GPAW 26.7.0 calculations with PBE0@PBE gave the band gaps of the 11 crystals that contain gallium in the table. Geometries come from an earlier relaxation with PBE+D3(BJ). The mean atomic mass follows directly from each formula and is not an output of the calculations.

```
crystal,mean atomic mass (u),band gap (eV)
Al2Ga5InTe8 (P3m1),96.14,1.28
Ga2TeSe (R3m),86.50,1.31
GaIn3Se3S (P3m1),85.39,1.72
AlGa2B3P6 (Amm2),32.06,1.96
GaInSeS (Pm),73.89,2.10
Ga8Se7S (P3m1),71.42,2.15
AlGa2In3Se3S3 (Cm),70.33,2.25
AlGa3Se4 (P3m1),69.00,2.47
Al3Ga5S8 (P3m1),42.88,2.58
GaS (P6_3mc),50.89,2.89
AlGaCl6 (C2),38.68,5.86
```

- In this table, a larger band gap usually comes with a lower mean atomic mass.
- An exception: AlGa3Se4 has a larger band gap than AlGa2B3P6 (2.47 eV against 1.96 eV), yet its mean atomic mass is higher (69.00 u against 32.06 u).
- AlGaCl6 has the largest band gap in the table (5.86 eV), and Al2Ga5InTe8 has the smallest band gap (1.28 eV).